Below are 6 crystals that contain arsenic with their band gap and lattice thermal conductivity at 300 K. The values come from calculations with PBEsol, run in the unnamed code. The mean atomic mass needs no calculation. The formula alone fixes it.

| crystal | structure | mean atomic mass (u) | band gap (eV) | lattice thermal conductivity at 300 K (W/(m K)) |
|---|---|---|---|---|
| Al2In2SbAs3 | Amm2 | 78.8 | 0.0 | 13 |
| Ga4Sb3As | P3m1 | 89.9 | 0.0 | 16 |
| Al2Ga2SbAs3 | Amm2 | 67.5 | 0.3 | 24 |
| Al3Ga2InAs6 | P3m1 | 65.4 | 0.3 | 19 |
| Ga3AlAs4 | R3m | 67.0 | 0.6 | 29 |
| Ga4AsP3 | P3m1 | 55.8 | 0.9 | 43 |

Crystals with a higher lattice thermal conductivity at 300 K mostly have a larger band gap too. Of these crystals, 3 contain antimony. Their mean band gap is 0.1 eV, against 0.6 eV for the others.

Some of these crystals exist only on paper. Calculations of this kind do not show which ones can be made.